### Fermi velocity and density of states near the Fermi level of crystals of three elements

Here we give the Fermi velocity and density of states near the Fermi level of 9 crystals of three elements. The values come from MS2 calculations in GPAW 26.7.0. The structures used here come from an earlier relaxation with PBEsol. Note one point about the mean atomic mass. It is taken from the formula, not calculated.

\begin{tabular}{lrrr}
\hline
crystal & mean Fermi velocity (×10⁵ m/s) & mean atomic mass (u) & DOS within 0.2 eV of the Fermi level (states/eV per atom) \\
\hline
CdCuSb (half-Heusler) & 8.6 & 99.24 & 0.29 \\
Ga2TeS (R-3m) & 8.6 & 74.78 & 0.42 \\
HfInCu2 (Heusler) & 7.6 & 105.10 & 0.31 \\
AuSbS2 (R-3m) & 6.9 & 95.71 & 0.28 \\
TiVC2 (P4/mmm) & 4.7 & 30.71 & 0.40 \\
CoNiCu2 (P4mm) & 4.1 & 61.18 & 0.57 \\
TaSiC2 (R3m) & 3.7 & 58.26 & 0.38 \\
Au2BrCl (Amm2) & 3.7 & 127.32 & 0.17 \\
Fe2CoNi (P-6m2) & 2.7 & 57.33 & 0.95 \\
\hline
\end{tabular}

The table shows a trend. When the mean atomic mass is higher, the density of states near the Fermi level is mostly lower. TaSiC2 and Ga2TeS are a counterexample. With 74.78 u against 58.26 u, Ga2TeS has the higher mean atomic mass. But its density of states near the Fermi level is higher: 0.42 states/eV per atom, against 0.38 states/eV per atom for TaSiC2.

Compare HfInCu2 with AuSbS2 as well. Their mean atomic masses are 105.10 u and 95.71 u, so the mean atomic mass of HfInCu2 is higher. Their densities of states near the Fermi level are 0.31 states/eV per atom and 0.28 states/eV per atom. The density of states near the Fermi level of HfInCu2 is thus higher, which again goes against the trend. The density of states near the Fermi level ranges from 0.17 states/eV per atom for Au2BrCl to 0.95 states/eV per atom for Fe2CoNi.